## Calculated maximum shift of a host atom and defect formation energy of hydrogen interstitials

The table lists the maximum shift of a host atom and defect formation energy of 16 hydrogen interstitials. All values were calculated with PBEsol in the unnamed code.

| crystal | crystal structure | defect | max. shift of a host atom (Å) | defect formation energy (eV) |
|---|---|---|---|---|
| TiSi | Cmmm | H interstitial, cell of 33 atoms | 0.3 | 0.569 |
| TaNbCo6 | P-6m2 | H interstitial, cell of 25 atoms | 0.0 | -0.340 |
| HgSe | I-4m2 | H interstitial, −0.75% biaxial strain in the (001) plane, cell of 33 atoms | 0.7 | 0.844 |
| TaNbCN | Pmm2 | H interstitial, cell of 33 atoms | 0.1 | -0.108 |
| Os | hcp | H interstitial, +1.5% biaxial strain in the (0001) plane, cell of 37 atoms | 0.0 | 0.542 |
| Zr2Fe | I4/mcm | H interstitial, cell of 25 atoms | 0.0 | -0.556 |
| C | diamond | H interstitial, cell of 55 atoms | 0.4 | 5.172 |
| CrMo3N4 | P-6m2 | H interstitial, cell of 33 atoms | 0.1 | 1.399 |
| Ga3In5Ir4 | P-43m | H interstitial, cell of 49 atoms | 0.1 | 0.117 |
| W3Mo2 | I4/mmm | H interstitial, cell of 26 atoms | 0.1 | 0.553 |
| Ga6AsP5 | P3m1 | H interstitial, cell of 49 atoms | 0.6 | 1.844 |
| Si3Ge | P3m1 | H interstitial, cell of 49 atoms | 0.5 | 1.417 |
| GaN | wurtzite | H interstitial, +2% biaxial strain in the (0001) plane, cell of 37 atoms | 0.7 | 2.505 |
| Hf2TiC3 | I4/mmm | H interstitial, cell of 31 atoms | 0.1 | 0.528 |
| HfVN2 | P-6m2 | H interstitial, cell of 33 atoms | 0.1 | 0.460 |
| Cd5HgSe5S | R3 | H interstitial, cell of 25 atoms | 0.5 | 1.404 |

The defect formation energy ranges from -0.556 eV for the H interstitial in Zr2Fe to 5.172 eV for the H interstitial in C. Crystals with a higher defect formation energy mostly have a larger maximum shift of a host atom as well. The tendency has exceptions. The H interstitial in C has a higher defect formation energy than the H interstitial in HgSe, at 5.172 eV against 0.844 eV. Yet its maximum shift of a host atom is smaller, at 0.4 Å against 0.7 Å. Likewise, the H interstitial in Os has a higher defect formation energy than the H interstitial in TaNbCN, at 0.542 eV compared with -0.108 eV. Its maximum shift of a host atom of 0.0 Å is nevertheless smaller than the 0.1 Å of the H interstitial in TaNbCN.